Comparison of point defects in crystals that contain palladium by calculated distance to the site's neighbours, change in volume per atom and density of states near the Fermi level

The table collects the calculated distance to the site's neighbours, change in volume per atom and density of states near the Fermi level of 14 point defects in crystals that contain palladium, obtained with PBEsol as implemented in the unnamed plane-wave code.

```
crystal,crystal structure,defect,mean distance to neighbours (Å),change in volume (%),DOS within 0.4 eV of the Fermi level (states/eV per atom)
CaPd5,P6/mmm,"Ti-doped, +1.6% biaxial strain in the (0001) plane, cell of 36 atoms",3.282,-0.50,0.9
CuPd2Sn,Pmmm,12.5% Au,2.834,1.43,0.5
MnPdGe,P-62m,"Mo-doped, cell of 27 atoms",2.809,1.03,0.5
ZrPd7As2,I4/mmm,"W-doped, cell of 50 atoms",2.756,-0.43,0.5
PdTe,NiAs type,"Se-doped, cell of 32 atoms",2.729,-0.89,0.5
Pd,fcc,"Ti-doped, cell of 27 atoms",2.707,-0.08,1.4
FePd3,Cu3Au type,"Cu-doped, cell of 32 atoms",2.672,-0.65,1.0
PdGe,Pnma,12.5% Si,2.601,-0.99,0.3
Fe3CoNi4Pd4,Pmm2,8.33% Mn,2.583,0.32,0.8
Fe3Co5Pd2,P3m1,11.1% Al,2.569,0.20,1.2
Pd3Se4,I4_1/amd,"Cl-doped, cell of 28 atoms",2.567,-0.01,0.5
Fe6Co3Ni2Pd,Cmmm,8.33% Ru,2.508,0.25,1.1
Pd4S,P-42_1c,"O-doped, cell of 40 atoms",2.378,-0.95,0.6
CoPdO2,R-3m,"Fe-doped, cell of 28 atoms",1.885,-0.53,0.4
```

Values of the change in volume per atom range from -0.99 % for PdGe with 12.5% Si to 1.43 % for CuPd2Sn with 12.5% Au. No clear relation between change in volume per atom and density of states near the Fermi level is apparent in this table.